I computed elastic constant C44, mean nearest-neighbour distance and elastic constant C11 for 8 crystals of the Cu3Au type with MACE-MPA-0, using MACE 0.3.16. The results are in the table.

| crystal | C44 (GPa) | mean nearest-neighbour distance (Å) | C11 (GPa) |
|---|---|---|---|
| Ti3Zn | 63 | 2.8377 | 123.75 |
| PdMo3 | 83 | 2.8059 | 277.93 |
| NiMo3 | 84 | 2.7332 | 302.30 |
| GaPt3 | 86 | 2.7881 | 267.07 |
| NiPt3 | 95 | 2.7448 | 311.57 |
| PtMo3 | 102 | 2.8085 | 351.40 |
| Ir3Si | 148 | 2.7062 | 473.47 |
| VRh3 | 176 | 2.7008 | 410.77 |

Where the elastic constant C44 is higher, the elastic constant C11 is mostly higher as well. Compare GaPt3 and PdMo3. The elastic constant C44 of GaPt3 is higher (86 GPa against 83 GPa), but its elastic constant C11, 267.07 GPa, is lower than that of PdMo3, 277.93 GPa.